**The distance to the site's neighbours and change in volume per atom of point defects in crystals that contain germanium**

We calculated the distance to the site's neighbours and change in volume per atom of 9 point defects in crystals that contain germanium with PET-OMat-S, using UPET 0.3.1, and collect the results here.

\begin{tabular}{lrrrr}
\hline
crystal & crystal structure & defect & mean distance to neighbours (Å) & change in volume (\%) \\
\hline
HgGeSb2 & R3m & Si-doped, cell of 28 atoms & 2.522 & -2.7 \\
Si4GeC3 & I-42m & N-doped, cell of 32 atoms & 1.999 & -0.3 \\
Mg4SiGe & R-3m & 6.25\% Li, +1.6\% biaxial strain in the (0001) plane & 2.791 & -0.2 \\
Pt2Ge & P-62m & Au-doped, cell of 27 atoms & 2.905 & 0.4 \\
GeTe & R3m & 6.25\% Sb & 2.979 & 0.9 \\
Si4GeSn & Cm & In-doped, cell of 36 atoms & 2.640 & 1.6 \\
LaAl2Ge2 & P-3m1 & Sb-doped, cell of 30 atoms & 2.760 & 1.8 \\
Hf2GeO6 & C222 & 16.7\% N & 2.039 & 2.0 \\
MgGeO3 & R-3 & 4.17\% S & 2.282 & 3.8 \\
\hline
\end{tabular}

We see no clear trend linking the change in volume per atom to the distance to the site's neighbours in this set. The change in volume per atom spans from −2.7 % for Si-doped HgGeSb2 to 3.8 % for MgGeO3 with 4.17% S.